Crystals that contain cadmium compared by band gaps

Take 8 crystals that contain cadmium. Their band gaps were worked out with BLYP in VASP, and that is what the table shows. The geometries used here come from an earlier relaxation with PBE. We didn't calculate the mean atomic mass. You can read it off the chemical formula.

| crystal | structure | mean atomic mass (u) | band gap (eV) |
|---|---|---|---|
| Cd5Hg3Se4S4 | R3m | 100.50 | 0.000 |
| ZnIn4CdO8 | F-43m | 54.65 | 1.117 |
| Cd2BiAsTe6 | P31m | 127.43 | 0.000 |
| CdTe | wurtzite | 120.00 | 0.577 |
| CaCd2As2 | P-3m1 | 82.95 | 0.236 |
| Cd2BiPTe6 | P31m | 123.04 | 0.000 |
| CdPbTe2 | R-3m | 143.70 | 0.000 |
| In2CdO4 | spinel | 58.01 | 1.009 |

On the whole, the larger the band gap, the lower the mean atomic mass, as a rule rather than without fail. The tendency does not hold for every pair. CdTe has the larger band gap (0.577 eV against 0.000 eV for Cd5Hg3Se4S4), yet its mean atomic mass of 120.00 u is higher than that of Cd5Hg3Se4S4, at 100.50 u. The mean band gap is 0.144 eV for the 4 crystals that contain tellurium and 0.591 eV for all the rest. With BLYP, the calculated band gaps are usually smaller than the measured values. Keep in mind that the calculations say nothing about whether each crystal can be made, and some of these exist only on paper.